The density and volume per atom of 15 crystals of the CsCl type are tabulated below. I obtained them from calculations with PBE0, carried out in VASP. Unlike the calculated columns, the mean atomic mass needs nothing beyond the formula.

| crystal | mean atomic mass (u) | density (g/cm³) | volume per atom (Å³) |
|---|---|---|---|
| ZnO | 40.7 | 7.26 | 9.3 |
| NaI | 74.9 | 3.77 | 33.0 |
| MnSi | 41.5 | 6.57 | 10.5 |
| AlRu | 64.0 | 8.07 | 13.2 |
| GaF | 44.4 | 4.67 | 15.8 |
| HfGe | 125.6 | 11.11 | 18.8 |
| CsH | 67.0 | 4.01 | 27.7 |
| ZnCu | 64.5 | 8.18 | 13.1 |
| BaTe | 132.5 | 5.75 | 38.2 |
| MoSe | 87.5 | 9.74 | 14.9 |
| BAs | 42.9 | 6.01 | 11.8 |
| InPd | 110.6 | 10.49 | 17.5 |
| CaSe | 59.5 | 4.12 | 24.0 |
| SnO | 67.4 | 7.56 | 14.8 |
| CsI | 129.9 | 4.41 | 49.0 |

I find the largest volume per atom for CsI, 49.0 Å³, and the smallest volume per atom for ZnO, 9.3 Å³. Mean atomic mass and volume per atom broadly move together. Most crystals with a higher mean atomic mass also have a larger volume per atom. I find that MoSe and CaSe break the tendency. MoSe has the higher mean atomic mass (87.5 u to 59.5 u), while its volume per atom, 14.9 Å³, is smaller than that of CaSe, 24.0 Å³.